### Computed surface energy and band gap for films with (101) faces

Below are 6 films with (101) faces with their surface energy and band gap. All values were calculated with r2SCAN+D3(BJ) in the unnamed code.

| crystal | crystal structure | film | surface energy (J/m²) | band gap (eV) |
|---|---|---|---|---|
| Cu2PS4(101) | I-42m | 13.8 Å | 0.466 | 0.0 |
| ZrO2(101) | P4_2/nmc | 14.7 Å | 1.487 | 4.2 |
| SnO2(101) | rutile | 10.8 Å | 1.919 | 1.3 |
| BeO(101) | P4_2/mnm | 4.6 Å | 2.015 | 6.0 |
| SiO2(101) | rutile | 9.0 Å | 2.511 | 4.9 |
| NbRh(101) | P4/mmm | 9.1 Å | 2.862 | 0.0 |

The surface energy is highest for NbRh(101), at 2.862 J/m², and lowest for Cu2PS4(101), at 0.466 J/m². The band gap and the surface energy seem to vary quite independently of each other in these crystals.